# Calculated formation energy and density for crystals of four elements

The following table gives the formation energy and density for 14 crystals of four elements. These values come from PBE calculations carried out in CP2K. Densities calculated with PBE are usually slightly too low, because its volumes are slightly larger than measured.

| crystal | structure | formation energy (eV/atom) | density (g/cm³) |
|---|---|---|---|
| Ga2In2SbP3 | R3m | -0.2349 | 4.6 |
| SrCaOsH6 | F-43m | -0.5767 | 5.2 |
| ZrHfSe2S2 | P1 | -1.1952 | 4.2 |
| Hf2SiGeSe2 | P-4m2 | -1.0021 | 9.1 |
| Ca6Ge2SO | Fm-3m | -1.2269 | 2.8 |
| Hf2CoCuSn2 | P3m1 | -0.3115 | 10.5 |
| AlGa3In2Sb6 | Pmm2 | -0.1566 | 5.1 |
| CoPtRu2Si8 | R3m | -0.3115 | 6.3 |
| BaSrPb2O6 | Imm2 | -1.7042 | 7.6 |
| LaNi2PbS6 | Fm-3m | -0.5698 | 5.7 |
| BaSrPt2P2 | P-3m1 | -1.0630 | 7.9 |
| NaZr2BiO6 | P4mm | -2.5302 | 5.7 |
| Sr2CuTeO2 | P4/mmm | -1.7319 | 5.4 |
| B4AsP2N | Amm2 | -0.1227 | 3.7 |

Of the crystals in the table, B4AsP2N has the highest formation energy (-0.1227 eV/atom) and NaZr2BiO6 the lowest formation energy (-2.5302 eV/atom). In this table, the density and the formation energy vary largely independently of each other. The mean formation energy is -1.7983 eV/atom among the 4 crystals that contain oxygen and -0.5544 eV/atom among the rest.